## Computed work function and density of states near the Fermi level of films with (100) faces that contain tantalum

Listed here are 6 films with (100) faces that contain tantalum together with their work function and density of states near the Fermi level. The calculations used WC as implemented in SIESTA 5.4.2. The crystal structures were relaxed beforehand with PBEsol.

\begin{tabular}{lrrrr}
\hline
crystal & crystal structure & film & work function (eV) & DOS within 0.2 eV of the Fermi level (states/eV per atom) \\
\hline
ZrTa2(100) & I4/mmm & 8.4 Å & 3.0 & 1.290 \\
TaNbVWO8(100) & Imm2 & 10.0 Å & 3.9 & 0.447 \\
TaNbN2(100) & Imm2 & 8.8 Å & 3.9 & 0.528 \\
TaWN2(100) & Pmn2\_1 & 6.1 Å & 3.9 & 0.335 \\
TaWGe4(100) & Cmmm & 7.1 Å & 4.3 & 0.737 \\
TaNb3S8(100) & Cmmm & 12.7 Å & 5.0 & 0.553 \\
\hline
\end{tabular}

In this table, density of states near the Fermi level and work function show no clear relation. Density of states near the Fermi level ranges from 0.335 states/eV per atom for TaWN2(100) up to 1.290 states/eV per atom for ZrTa2(100). For the 3 entries that contain tungsten, the mean density of states near the Fermi level comes to 0.506 states/eV per atom, while the rest come to 0.790 states/eV per atom.